## Calculated values of elastic constant C11 and bulk modulus: crystals of space group P4/mmm

This entry collects elastic constant C11 and bulk modulus for 13 crystals of space group P4/mmm. The values come from MACE-MPA-0 calculations carried out in MACE. Unlike the other columns, the mean atomic mass is fixed by the formula and was not calculated.

```json
[
  {"crystal": "TiVC2", "mean atomic mass (u)": 31, "C11 (GPa)": 570.48, "bulk modulus (GPa)": 314},
  {"crystal": "KYTi2O6", "mean atomic mass (u)": 32, "C11 (GPa)": 306.00, "bulk modulus (GPa)": 182},
  {"crystal": "LaTi2CuO6", "mean atomic mass (u)": 39, "C11 (GPa)": 332.41, "bulk modulus (GPa)": 203},
  {"crystal": "Al2Fe6C", "mean atomic mass (u)": 45, "C11 (GPa)": 343.25, "bulk modulus (GPa)": 200},
  {"crystal": "Al4CuRu", "mean atomic mass (u)": 45, "C11 (GPa)": 227.07, "bulk modulus (GPa)": 118},
  {"crystal": "Cd2AgH3O", "mean atomic mass (u)": 50, "C11 (GPa)": 109.82, "bulk modulus (GPa)": 74},
  {"crystal": "La2Al8Ru", "mean atomic mass (u)": 54, "C11 (GPa)": 161.97, "bulk modulus (GPa)": 80},
  {"crystal": "TiTaNb2C4", "mean atomic mass (u)": 58, "C11 (GPa)": 677.74, "bulk modulus (GPa)": 326},
  {"crystal": "Zn3Ni2Cu", "mean atomic mass (u)": 63, "C11 (GPa)": 191.36, "bulk modulus (GPa)": 132},
  {"crystal": "V3Zn8Ag", "mean atomic mass (u)": 65, "C11 (GPa)": 157.33, "bulk modulus (GPa)": 115},
  {"crystal": "Mn6InAuC2", "mean atomic mass (u)": 67, "C11 (GPa)": 236.37, "bulk modulus (GPa)": 134},
  {"crystal": "Fe5CoNiPt", "mean atomic mass (u)": 74, "C11 (GPa)": 210.57, "bulk modulus (GPa)": 170},
  {"crystal": "Hf2VRu", "mean atomic mass (u)": 127, "C11 (GPa)": 254.29, "bulk modulus (GPa)": 144}
]
```

In terms of bulk modulus, TiTaNb2C4 comes top with 326 GPa and Cd2AgH3O bottom with 74 GPa. As a rule, though not always, a higher elastic constant C11 comes with a higher bulk modulus. Compare Mn6InAuC2 and Fe5CoNiPt: the elastic constant C11 is higher for Mn6InAuC2 (236.37 GPa as opposed to 210.57 GPa), yet the bulk modulus of Mn6InAuC2 is lower, at 134 GPa against 170 GPa. Averaged over the 4 crystals that contain titanium, the bulk modulus is 256 GPa, compared with 130 GPa for the others.